For 10 crystals of two elements, band gap, effective electron mass and density were calculated with r2SCAN+D3(BJ) using VASP. The results are given below.

| crystal | band gap (eV) | electron mass (mₑ) | density (g/cm³) |
|---|---|---|---|
| SiP2 (Pbam) | 1.35 | 0.3 | 2.5 |
| AsF5 (P6_3/mmc) | 5.71 | 0.8 | 3.4 |
| Si3N4 (Fd-3m) | 4.06 | 0.4 | 4.1 |
| BeI2 (Ibam) | 4.27 | 0.9 | 4.2 |
| InS (P6_3/mmc) | 1.30 | 0.2 | 4.6 |
| TeBr (C2/m) | 0.96 | 0.3 | 5.2 |
| As2Te3 (Pnma) | 0.33 | 0.2 | 5.8 |
| Bi2S3 (Pnnm) | 0.86 | 0.2 | 6.7 |
| MoSe2 (R3m) | 0.98 | 0.6 | 6.9 |
| ZnO (rock salt) | 1.57 | 0.2 | 7.0 |

The data show a tendency for effective electron mass to increase with band gap: entries with a larger band gap mostly have a larger effective electron mass. ZnO and TeBr do not follow this tendency. ZnO has the larger band gap (1.57 eV against 0.96 eV), but its effective electron mass is smaller (0.2 mₑ against 0.3 mₑ).